This table gives calculated Fermi velocities for 11 crystals that contain phosphorus. The calculations used LDA and were run in VASP. Before the calculations, each structure was relaxed with PBE. Unlike the other columns, the mean atomic mass needs no calculation. The formula gives it.

| crystal | mean atomic mass (u) | mean Fermi velocity (×10⁵ m/s) |
|---|---|---|
| HgRuBiP (R3m) | 135 | 4.75 |
| TaP (WC type) | 106 | 3.58 |
| CdRuSbP (R3m) | 92 | 6.19 |
| CdRuAsP (R3m) | 80 | 4.15 |
| SnP (P-3m1) | 75 | 4.66 |
| MgIrP2 (R3m) | 70 | 5.14 |
| MgOsP2 (R3m) | 69 | 3.19 |
| NbP (WC type) | 62 | 3.12 |
| NbVP2 (Imm2) | 51 | 2.47 |
| MgRuP2 (R3m) | 47 | 3.41 |
| VMnP2 (P-3m1) | 42 | 2.34 |

Ordering the crystals by rising mean atomic mass puts them roughly in order of rising Fermi velocity too. TaP and MgIrP2 run the other way. The mean atomic mass of TaP, at 106 u, is higher than the 70 u of MgIrP2, yet the Fermi velocity of TaP is lower, at 3.58 ×10⁵ m/s against 5.14 ×10⁵ m/s. In the table, 4 crystals contain ruthenium. Their mean Fermi velocity is 4.62 ×10⁵ m/s, compared with 3.50 ×10⁵ m/s for the rest.